The table below lists the volume per atom and formation energy of 10 crystals of space group P-6m2, calculated at the r2SCAN+D3(BJ) level with the unnamed plane-wave code. The mean atomic mass column comes from the formula alone and involves no calculation.

```
crystal    mean atomic mass (u)  volume per atom (Å³)  formation energy (eV/atom)
K3Na3Bi2                     76                37.025                     −0.4778
Ga4Te3Se                     93                28.976                     −0.4617
GaTlSeS                      96                26.150                     −0.4614
InCuSn2                     104                22.925                      0.1963
TiSiO4                       23                20.358                     −3.0696
TaWAs2Cl2                    98                18.945                     −0.1047
NbMoS4                       53                18.649                     −1.1547
WMoS4                        68                17.932                     −1.0332
ZnSnN2                       53                14.548                      0.7017
In2CdSiO6                    47                12.531                     −1.7444
```

The formation energy ranges from −3.0696 eV/atom for TiSiO4 to 0.7017 eV/atom for ZnSnN2. Crystals whose formation energy is higher mostly show a higher mean atomic mass as well. Compare ZnSnN2 with Ga4Te3Se: formation energy 0.7017 eV/atom against −0.4617 eV/atom, mean atomic mass 53 u against 93 u. Here the higher formation energy comes with a lower mean atomic mass, contrary to the tendency.